# Computed densities of states near the Fermi level for crystals of four elements

Runs in VASP with optB88-vdW gave the densities of states near the Fermi level of the 11 crystals of four elements listed in the table. Before these runs, the structures had been relaxed using PBEsol. Unlike the other columns, the mean atomic mass followed directly from the formula.

```
crystal      structure  DOS within 0.2 eV of the Fermi level (states/eV per atom)  mean atomic mass (u)
MgSc6CdC2        Fm-3m                                                      1.354                  43.0
SnPbSO2           I4mm                                                      0.350                  78.0
NiCuSe2S2         P2/m                                                      0.541                  57.4
SnPbTeO2          I4mm                                                      0.311                  97.1
Hf2Ta2NbC5        R-3m                                                      0.266                  87.2
HfNiSiGe            Pm                                                      0.517                  84.5
Co3Pd2MoSi3       Amm2                                                      0.747                  63.3
HfTi2NbSi4        Pmmm                                                      0.553                  59.9
SnPbSeO2          I4mm                                                      0.415                  87.4
TaNiSiGe            Pm                                                      0.426                  85.1
InAgPI             R3m                                                      0.302                  95.1
```

The highest density of states near the Fermi level in the table was found for MgSc6CdC2, at 1.354 states/eV per atom. The lowest density of states near the Fermi level was that of Hf2Ta2NbC5, at 0.266 states/eV per atom. A higher mean atomic mass tended to go with a lower density of states near the Fermi level in this table. One case ran the other way: SnPbTeO2, with the higher mean atomic mass (97.1 u against 87.2 u for Hf2Ta2NbC5), had a density of states near the Fermi level of 0.311 states/eV per atom, higher than the 0.266 states/eV per atom of Hf2Ta2NbC5. Series: SnPbSO2 0.350 states/eV per atom, SnPbSeO2 0.415 states/eV per atom, SnPbTeO2 0.311 states/eV per atom. Down the group, the density of states near the Fermi level neither rose nor fell all the way.